Below you'll find minimum direct gap, lattice parameter a and density for 6 crystals of space group P-3m1 that contain nitrogen. These are calculated values. I used the unnamed code with LDA. The mean atomic mass isn't a calculated result. It follows from the formula.

| crystal | minimum direct gap (eV) | mean atomic mass (u) | a (Å) | density (g/cm³) |
|---|---|---|---|---|
| GaInN2 | 0.9 | 53.1 | 3.5479 | 6.96 |
| ScInN2 | 1.2 | 46.9 | 3.6887 | 5.77 |
| YAl2N3 | 1.2 | 30.8 | 3.0566 | 5.10 |
| InAlN2 | 1.7 | 42.5 | 3.5333 | 5.77 |
| Sc2InN3 | 2.0 | 41.1 | 3.1913 | 6.04 |
| MgBe2N2 | 5.5 | 14.1 | 2.9079 | 3.19 |

Crystals with a larger lattice parameter a mostly have a higher mean atomic mass as well. It's a tendency, not a rule. The trend breaks for ScInN2 and GaInN2. Their lattice parameters a are 3.6887 Å and 3.5479 Å, their mean atomic masses 46.9 u and 53.1 u. So ScInN2 has the larger lattice parameter a but a lower mean atomic mass.

Measured volumes are usually a little larger than those from LDA. So the densities here are likely a little high.